Table of lattice parameter c, band gap and volume per atom for crystals of space group R3m that contain oxygen

This page collects calculated lattice parameter c, band gap and volume per atom for 6 crystals of space group R3m that contain oxygen. The calculations were carried out in VASP at the HSE12s level.

```
crystal    c (Å)  band gap (eV)  volume per atom (Å³)
HfPbO3    7.2102          4.277                14.051
PbZrO3    7.2936          4.327                14.502
SnPbO3    7.1095          2.995                13.609
PbTiO3    6.8923          3.520                12.239
CsNO3    10.6996          5.779                21.396
KNO3      9.2606          5.639                15.787
```

The lattice parameter c of CsNO3, 10.6996 Å, is the largest value in the table. At the other end, 6.8923 Å is obtained for PbTiO3. When the crystals are sorted by volume per atom, they appear in the same order as when sorted by lattice parameter c, without exception.